Band gaps for a set of crystals that contain lead

This section collects band gaps for 9 crystals that contain lead. The values are results of revPBE calculations carried out with GPAW 26.7.0. The geometries were taken from an earlier relaxation with PBE. Note on the table: the mean atomic mass follows from the formula and is not an output of the calculations.

```
crystal	band gap (eV)	mean atomic mass (u)
PbTiO3 (P4/mbm)	1.7	61
Si4Ge5Pb2C (P3m1)	0.0	75
PbTe (rock salt)	0.8	167
CdPbSeS (Pmm2)	0.0	108
Cs2RbPb3I9 (P-3m1)	1.5	141
ZrTiPb2O6 (P4mm)	2.5	65
SiGePb2O8 (Pmmm)	0.0	54
SnPbSeS (Pmm2)	0.0	109
SnPb4Te4Se (Imm2)	0.6	154
```

For these crystals, knowing the band gap says little about the mean atomic mass. Crystals that contain oxygen, of which there are 3, show a mean band gap of 1.4 eV, while the other crystals average 0.5 eV.